Substitution energy and distance to the site's neighbours of point defects in crystals that contain indium

The substitution energy and distance to the site's neighbours given here for 12 point defects in crystals that contain indium were obtained by calculation, using LDA as implemented in the unnamed code.

| crystal | crystal structure | defect | substitution energy (eV) | mean distance to neighbours (Å) |
|---|---|---|---|---|
| In | fcc | Hg-doped, cell of 27 atoms | -0.02 | 3.245 |
| InAs | rock salt | S-doped, cell of 32 atoms | -1.37 | 2.775 |
| Ga3InSb4 | R3m | Hg-doped, cell of 32 atoms | 0.63 | 2.713 |
| GaIn3SbP3 | R3m | Sn-doped, cell of 32 atoms | 1.00 | 2.628 |
| AlGaInAs3 | Cm | Mg-doped, cell of 36 atoms | 0.28 | 2.535 |
| Al2InBSb4 | R3m | Be-doped, cell of 32 atoms | -1.84 | 2.526 |
| GaInAs2 | P3m1 | Zn-doped, cell of 32 atoms | 0.16 | 2.397 |
| InPS4 | I-4 | Sn-doped, cell of 30 atoms | 1.46 | 2.385 |
| Sc2InN3 | P-3m1 | Mg-doped, +3% biaxial strain in the (0001) plane, cell of 24 atoms | -1.11 | 2.303 |
| ScAlGaInO6 | R3 | Mg-doped, cell of 40 atoms | 4.62 | 2.094 |
| InN | wurtzite | Si-doped, cell of 36 atoms | -2.31 | 1.790 |
| InGaZnO4 | R3m | Si-doped, cell of 28 atoms | -1.09 | 1.750 |

Mg-doped ScAlGaInO6 has the highest substitution energy in this set, 4.62 eV, while Si-doped InN has the lowest, -2.31 eV. There is no clear connection between the distance to the site's neighbours and the substitution energy among these crystals. For the 6 crystals in the table that contain gallium, the substitution energy averages 0.93 eV, while the remaining crystals average -0.87 eV. Each defect here is neutral, and its energy is taken relative to the pure elements, with which atoms are exchanged.